**Calculated distance to the site's neighbours and change in volume per atom for point defects in crystals that contain aluminium**

For 9 point defects in crystals that contain aluminium I have put together the distance to the site's neighbours and change in volume per atom below. None of these numbers are measured. They come from PBEsol calculations run in VASP 6.6.1.

```
crystal     crystal structure                      defect  mean distance to neighbours (Å)  change in volume (%)
AlIn2As3                I-4m2                    16.7% Te                            2.831                  6.44
AlGa2InAs4                 Pm                      25% Se                            2.624                  2.79
VAlC2                    P3m1  Ti-doped, cell of 32 atoms                            2.097                  0.84
Ti4AlN3              P6_3/mmc                     16.7% O                            2.184                  0.57
InAlSb2                    Cm                      25% Hf                            2.782                  0.28
TaNbAl6                  Cmmm  Ge-doped, cell of 32 atoms                            2.823                 -0.19
NbAl10Mo                  R-3                      10% Zn                            2.800                 -0.25
Sc2Al2InN5               R-3m                      25% Mg                            2.221                 -0.75
LaMg2Al3               P6/mmm  Zn-doped, cell of 36 atoms                            2.742                 -1.11
```

AlIn2As3 with 16.7% Te has the largest distance to the site's neighbours in the table, at 2.831 Å. The smallest distance to the site's neighbours belongs to Ti-doped VAlC2, at 2.097 Å. Knowing the change in volume per atom of a crystal here tells you little about its distance to the site's neighbours.